Calculated elastic constant C44, volume per atom and band gap in crystals that contain aluminium

This table covers 8 crystals that contain aluminium. For each crystal it gives elastic constant C44, volume per atom and band gap, as calculated with revPBE in GPAW.

```
crystal    structure  C44 (GPa)  volume per atom (Å³)  band gap (eV)
AlN      zinc blende      172.4                10.888           3.31
GaAlP2          P3m1       38.3                21.456           1.52
AlSb        wurtzite       23.2                30.644           0.97
Al2SbAs        P-4m2       41.8                27.168           0.74
Al2SbAs         P3m1       26.5                27.217           0.29
InAlSb2        P-4m2       30.0                33.576           0.27
AlFe2Mo      Heusler      115.9                12.718           0.00
VAlFe2       Heusler      135.4                11.872           0.00
```

The table shows a tendency. As the volume per atom grows, the elastic constant C44 mostly falls. One exception is Al2SbAs (P-4m2). Its volume per atom of 27.168 Å³ exceeds the 21.456 Å³ of GaAlP2. Its elastic constant C44, 41.8 GPa, is nevertheless higher than the 38.3 GPa of GaAlP2. The elastic constant C44 ranges from 23.2 GPa for AlSb to 172.4 GPa for AlN.